### Results for point defects in crystals that contain zinc: outward shift of the neighbours and maximum shift of a host atom

The outward shift of the neighbours and maximum shift of a host atom reported here for 20 point defects in crystals that contain zinc are calculated values. They were obtained with the unnamed code, using PBEsol.

```
crystal        crystal structure                                               defect  mean outward shift of neighbours (Å)  max. shift of a host atom (Å)
Mg4ZnCdO6                     Pm  O vacancy (next to 5 Mg and 1 Zn), cell of 23 atoms                                 -0.01                            0.5
Zn2Cd2SeS3                   R3m           Cd vacancy (site 1 of 2), cell of 31 atoms                                 -0.13                            0.2
MgZnCd2S4                   P3m1  S vacancy (next to 1 Mg and 3 Zn), cell of 31 atoms                                 -0.04                            0.7
ZnWO4                       P2/c            O vacancy (3-fold site), cell of 23 atoms                                 -0.21                            0.7
Ca3Zn2Cu2P4                P-3m1     Zn-on-P antisite (4-fold site), cell of 44 atoms                                 -0.02                            0.2
Zn3CdSeS3                     Cm     Zn-on-S antisite (site 4 of 6), cell of 32 atoms                                  0.02                            0.8
BaZnAsF                   P4/nmm                         As vacancy, cell of 31 atoms                                 -0.15                            0.2
MgZnSiO4                    Imma                  Si-on-Mg antisite, cell of 28 atoms                                  0.01                            0.4
ZnAl3GaCdO8                  R3m                  Cd-on-Al antisite, cell of 28 atoms                                  0.21                            0.3
MgZnCdO3                    P3m1           Mg vacancy (site 1 of 2), cell of 35 atoms                                  0.34                            0.3
ZnIn2Te4                     I-4           In vacancy (site 1 of 2), cell of 34 atoms                                 -0.48                            0.5
MgZn2Cd2Te5                  R3m           Zn vacancy (site 1 of 2), cell of 29 atoms                                 -0.10                            0.3
ZnGa2O4                   spinel                         Ga vacancy, cell of 27 atoms                                  0.17                            0.2
Mg3ZnO4                     Cmmm    Zn-on-Mg antisite (site 2 of 2), cell of 32 atoms                                  0.02                            0.0
MgZn5Te3S3                    Pm    Zn-on-Te antisite (site 1 of 3), cell of 24 atoms                                 -0.09                            0.4
Zn2CdHg3Se3S3               P31m                  Hg-on-Se antisite, cell of 36 atoms                                  0.06                            1.0
ZnF2                        Pbcn                          F vacancy, cell of 23 atoms                                  0.00                            0.1
Zn3CdHg3Te7                  R3m    Hg-on-Zn antisite (site 1 of 3), cell of 42 atoms                                  0.15                            0.2
ZnSiN2                       R3m                         Zn vacancy, cell of 27 atoms                                 -0.03                            0.1
ZnCdTe2                       Cm           Te vacancy (site 4 of 4), cell of 31 atoms                                 -0.13                            0.9
```

For the crystals in the table, the maximum shift of a host atom gives no clear indication of the outward shift of the neighbours. The outward shift of the neighbours ranges from -0.48 Å for the In vacancy in ZnIn2Te4 to 0.34 Å for the Mg vacancy in MgZnCdO3.